# Calculated maximum zone-centre phonon frequency without LO shift, Young's modulus and bulk modulus of crystals that contain lithium

For 20 crystals that contain lithium, the maximum zone-centre phonon frequency without LO shift, Young's modulus and bulk modulus listed here were obtained from calculations with SevenNet-0, carried out in SevenNet.

| crystal | structure | max. phonon at Γ, no LO shift (cm⁻¹) | Young's modulus (GPa) | bulk modulus (GPa) |
|---|---|---|---|---|
| Ba2LiAlO4 | P4/mmm | 841.4 | 89.7 | 78.5 |
| Li2NbVO6 | R-3 | 814.4 | 180.8 | 125.7 |
| Li2NbVO6 | R3 | 808.6 | 52.0 | 88.0 |
| RbLiTa2O6 | Pmm2 | 804.1 | 191.4 | 135.6 |
| LiGaSn2O6 | R3 | 620.0 | 142.9 | 132.5 |
| LiInO | C2/m | 609.2 | 38.6 | 52.1 |
| Li2AlGaO4 | C2/m | 590.2 | 176.7 | 126.4 |
| Li2VAlO4 | P2/m | 556.3 | 91.4 | 99.2 |
| NaLiSc2O4 | C2/m | 535.0 | 138.5 | 98.6 |
| LiMn2InO4 | Pmm2 | 483.0 | 136.2 | 119.1 |
| LiZnF3 | Pnma | 473.6 | 81.0 | 73.4 |
| LiNiO2 | P4/mmm | 464.9 | 163.6 | 144.5 |
| LiCuAgSe2 | C2/m | 421.7 | 39.6 | 44.9 |
| LiRuN | P6_3mc | 400.4 | 34.2 | 45.9 |
| LiYRhSb | F-43m | 324.9 | 61.9 | 110.5 |
| LiMgBi | half-Heusler | 313.3 | 17.8 | 32.5 |
| Li3Ag3Sn2 | Pmm2 | 298.2 | 33.6 | 47.5 |
| Li2VFeS4 | C2/m | 296.4 | 56.3 | 49.3 |
| LiMn2Se4 | spinel | 275.3 | 30.3 | 32.3 |
| LiGa2 | P6/mmm | 143.0 | 26.5 | 41.0 |

At the upper end of the range in maximum zone-centre phonon frequency without LO shift stands Ba2LiAlO4, with 841.4 cm⁻¹. At the lower end stands LiGa2, with 143.0 cm⁻¹. Crystals with a higher Young's modulus tend, on the whole, to have a higher maximum zone-centre phonon frequency without LO shift as well. An exception is found in LiNiO2 and Li2NbVO6 (R3). The Young's modulus of LiNiO2 is higher (163.6 GPa against 52.0 GPa), but its maximum zone-centre phonon frequency without LO shift, at 464.9 cm⁻¹, is lower than that of Li2NbVO6 (R3), at 808.6 cm⁻¹.